Using VASP 6.6.1, we computed the surface energy, density of states near the Fermi level, maximum atomic spin moment and mean nearest-neighbour distance of 13 films with (001) faces that contain iron at the PBE level. The results are listed in the table.

| crystal | crystal structure | film | surface energy (J/m²) | DOS within 0.2 eV of the Fermi level (states/eV per atom) | max. spin moment of an atom (μB) | mean nearest-neighbour distance (Å) |
|---|---|---|---|---|---|---|
| Fe2Co2Ni(001) | C2/m | 5.5 Å | 2.578 | 1.41 | 2.9 | 2.45 |
| Fe4Co(001) | I4/mmm | 7.1 Å | 2.594 | 1.20 | 2.9 | 2.45 |
| Fe(001) | bcc | 11.3 Å | 2.552 | 1.18 | 3.0 | 2.45 |
| MnFe2Co2(001) | C2/m | 4.5 Å | 2.518 | 1.15 | 2.8 | 2.37 |
| FeCo2Se4(001) | C2/m | 5.4 Å | 0.631 | 1.11 | 2.0 | 2.26 |
| Fe2N(001) | Pbcn | 9.5 Å | 1.579 | 0.99 | 2.3 | 1.87 |
| FeCoNi(001) | P2/m | 12.2 Å | 2.345 | 0.93 | 2.9 | 2.44 |
| FeMo2(001) | Fmmm | 12.9 Å | 2.910 | 0.91 | 2.3 | 2.58 |
| FeNi(001) | P2/m | 14.4 Å | 1.978 | 0.90 | 2.8 | 2.49 |
| Fe2Ni(001) | I4/mmm | 22.2 Å | 2.486 | 0.87 | 2.8 | 2.49 |
| MnFe2CoNi2(001) | P2/m | 6.1 Å | 1.859 | 0.76 | 3.2 | 2.43 |
| Fe2Co3(001) | I4/mmm | 14.2 Å | 2.339 | 0.67 | 2.7 | 2.41 |
| LiFeO2(001) | I4_1/amd | 8.4 Å | 0.500 | 0.46 | 3.6 | 2.01 |

A higher surface energy is, for most of the crystals, accompanied by a larger mean nearest-neighbour distance. Comparing MnFe2Co2(001) and FeNi(001) shows a deviation from this behaviour, since MnFe2Co2(001) combines a higher surface energy (2.518 J/m² against 1.978 J/m²) with a mean nearest-neighbour distance that is smaller (2.37 Å against 2.49 Å). With a mean nearest-neighbour distance of 2.58 Å, FeMo2(001) stands at the upper end of the range, while Fe2N(001), at 1.87 Å, marks the lower end.